Crystals of two elements, calculated minimum direct gap, minimum optical phonon frequency and maximum zone-centre phonon frequency without LO shift

Entries: 9 crystals of two elements. For each, minimum direct gap, minimum optical phonon frequency and maximum zone-centre phonon frequency without LO shift as calculated with AM05 (SIESTA).

```
crystal     structure  minimum direct gap (eV)  min. optical phonon at Γ (cm⁻¹)  max. phonon at Γ, no LO shift (cm⁻¹)
CaF2         fluorite                      7.6                              254                                 318.3
Mg2Ge    antifluorite                      1.0                              216                                 267.9
RuSi            P2_13                      0.3                              167                                 451.8
Si5Ge           I-4m2                      0.6                              108                                 504.2
InF3             R-3c                      3.8                               89                                 560.8
AlAs             Pa-3                      0.3                               83                                 348.5
Cu3N        ReO3 type                      0.8                               72                                 676.5
CuCl         wurtzite                      1.1                               31                                 263.0
Li3N           P6/mmm                      1.2                              -82                                 687.0
```

No clear relation between minimum optical phonon frequency and minimum direct gap in this table. The phonon frequencies are tabulated below, with imaginary frequencies written as negative numbers. A structure with one or more of these is not stable in this form.